Crystals of space group P6_3/mmc that contain oxygen: electronic permittivity and effective electron mass

For 10 crystals of space group P6_3/mmc that contain oxygen, the electronic permittivity and effective electron mass were calculated with r2SCAN using the unnamed code, and the results are collected in the table below. Mean atomic masses are included for reference. They are fixed by the composition and do not come from the calculations.

```
crystal    mean atomic mass (u)  electronic relative permittivity  electron mass (mₑ)
LiScO2                    20.97                              3.45                 0.6
LiYO2                     31.96                              3.19                 0.5
YAlO3                     32.78                              3.55                 0.4
LiNbO2                    32.96                              8.26                 1.7
Zn2AlInO5                 39.17                              3.80                 0.3
RbScO2                    40.61                              3.65                 0.7
ScInO3                    41.55                              4.25                 0.4
GaInO3                    46.51                              4.09                 0.2
LaCuO2                    58.61                              4.57                 0.9
NaTaO2                    58.98                              6.99                 1.2
```

The electronic permittivity ranges from 3.19 for LiYO2 up to 8.26 for LiNbO2. As a rule, though not without exceptions, the crystals with a higher mean atomic mass are also those with a higher electronic permittivity. An exception is GaInO3 compared with LiNbO2: although the mean atomic mass of GaInO3 is higher (46.51 u against 32.96 u), its electronic permittivity is lower (4.09 against 8.26).